## Values of degree of spin polarisation near the Fermi level and density of states near the Fermi level for crystals of space group I4mm

Below are 9 crystals of space group I4mm with their degree of spin polarisation near the Fermi level and density of states near the Fermi level. The values come from calculations with LAK, run in VASP. The structures were relaxed with PBE before these calculations. The mean atomic mass was not calculated with the other values. It is taken from the formula.

```
crystal   degree of spin polarisation (%)  DOS within 0.2 eV of the Fermi level (states/eV per atom)  mean atomic mass (u)
FeCoPd                               62.2                                                      0.570                  73.7
HfNbCrN3                              0.9                                                      0.327                  60.9
BaSrIrO4                             85.8                                                      0.297                  68.7
AlCoRu                               46.2                                                      0.602                  62.3
CoNiCu                               60.9                                                      0.665                  60.4
CoCuPt                               34.6                                                      0.456                 105.9
CoCuRu                                2.7                                                      0.865                  74.5
CoPdPt                               51.5                                                      0.584                 120.1
CoNiPd                               71.4                                                      0.873                  74.7
```

At 0.873 states/eV per atom, the density of states near the Fermi level of CoNiPd is the highest here. The density of states near the Fermi level of BaSrIrO4, 0.297 states/eV per atom, is the lowest. The mean atomic mass does not follow the density of states near the Fermi level in any clear way.